Minimum direct gap, effective electron mass and effective hole mass for a set of crystals of two elements

The table lists the minimum direct gap, effective electron mass and effective hole mass of 10 crystals of two elements, calculated with revPBE in FLEUR MaX-R8.1. Structural relaxation was carried out earlier with a separate method, PBE. The calculations do not provide the mean atomic mass. It is obtained from the formula of each crystal.

```
crystal	structure	mean atomic mass (u)	minimum direct gap (eV)	electron mass (mₑ)	hole mass (mₑ)
TlCl	zinc blende	119.9	3.5	0.74	1.788
CdF2	fluorite	50.1	3.6	0.39	2.811
B6Sb	R-3m	26.7	2.3	0.22	0.524
TlI	zinc blende	165.6	3.0	0.72	1.287
ZnS	zinc blende	48.7	2.1	0.18	0.380
MgF2	fluorite	20.8	7.0	0.50	2.068
ZrO2	fluorite	41.1	3.8	0.83	0.712
TiO2	fluorite	26.6	1.8	0.77	0.573
HfO2	fluorite	70.2	3.9	0.85	0.741
CaF2	fluorite	26.0	7.7	0.56	2.144
```

CaF2 shows the largest minimum direct gap, 7.7 eV. At the other end, TiO2 has the smallest minimum direct gap, 1.8 eV. In most cases, the crystals with the larger effective hole mass also have the larger minimum direct gap. The tendency does not hold for TlCl and ZrO2. Although TlCl has a larger effective hole mass, 1.788 mₑ compared with 0.712 mₑ, its minimum direct gap of 3.5 eV is smaller than the 3.8 eV of ZrO2. In the series TiO2 1.8 eV, ZrO2 3.8 eV, HfO2 3.9 eV, one element moves down a group of the periodic table, and the minimum direct gap rises at each step. For the 3 crystals that contain fluorine, the mean minimum direct gap is 6.1 eV. The remaining crystals average 2.9 eV.